### Crystals of four elements compared by Debye temperature, elastic constant C44 and mean nearest-neighbour distance

This section collects Debye temperature, elastic constant C44 and mean nearest-neighbour distance for 8 crystals of four elements. The values are results of vdW-DF-cx calculations carried out with SIESTA.

| crystal | structure | elastic Debye temperature (K) | C44 (GPa) | mean nearest-neighbour distance (Å) |
|---|---|---|---|---|
| RbSr3AsSe2 | P4/mmm | 218.6 | 11.3 | 3.0752 |
| YPbPTe | P4/mmm | 252.9 | 18.1 | 3.0358 |
| YPbPS | P4/mmm | 303.8 | 24.3 | 2.8860 |
| LiTiAlPd | F-43m | 504.8 | 111.2 | 2.6535 |
| In2CdSiAs4 | I-42m | 249.7 | 35.9 | 2.4957 |
| ZnAg2SnS4 | I-42m | 217.7 | 22.6 | 2.4203 |
| TiPbSO2 | P4/mmm | 422.7 | 38.3 | 2.2320 |
| BaNb2PbO6 | Fm-3m | 433.8 | 52.4 | 2.2069 |

The elastic constant C44 and the Debye temperature tend to rise together: a higher elastic constant C44 usually comes with a higher Debye temperature. Not every pair follows the rule. For In2CdSiAs4 the elastic constant C44 is 35.9 GPa and for YPbPTe it is 18.1 GPa, yet the Debye temperature of In2CdSiAs4 (249.7 K) is lower than that of YPbPTe (252.9 K). At the upper end of the elastic constant C44 column stands LiTiAlPd with 111.2 GPa. At the lower end stands RbSr3AsSe2 with 11.3 GPa.